## Survey of films with (010) faces that contain antimony: minimum direct gap, electron affinity and ionisation energy

The table lists the minimum direct gap, electron affinity and ionisation energy of 6 films with (010) faces that contain antimony, all calculated with PBE in GPAW. The geometries are those obtained by relaxing each crystal with r2SCAN.

```
crystal          crystal structure    film  minimum direct gap (eV)  electron affinity (eV)  ionisation energy (eV)
GaAlSb2(010)                Pmc2_1  15.0 Å                      0.8                    3.76                    4.46
CdSb(010)                     Pbca   8.3 Å                      0.9                    3.78                    4.46
In3SbP2(010)                  Imm2  12.9 Å                      0.5                    4.12                    4.60
Al2GaSb2As(010)               Imm2  19.1 Å                      0.7                    4.24                    4.77
Ga3Sb2P(010)                  Imm2  12.5 Å                      0.5                    4.04                    4.37
Ga3Sb2As(010)                 Imm2  19.0 Å                      0.3                    4.22                    4.54
```

Crystals with a higher ionisation energy mostly have a larger electron affinity as well. GaAlSb2(010) and Ga3Sb2P(010) go against the tendency. With 4.46 eV against 4.37 eV, the ionisation energy of GaAlSb2(010) is higher, while its electron affinity, 3.76 eV, is smaller than that of Ga3Sb2P(010), 4.04 eV. Of all entries, Al2GaSb2As(010) shows the largest electron affinity and GaAlSb2(010) the smallest electron affinity.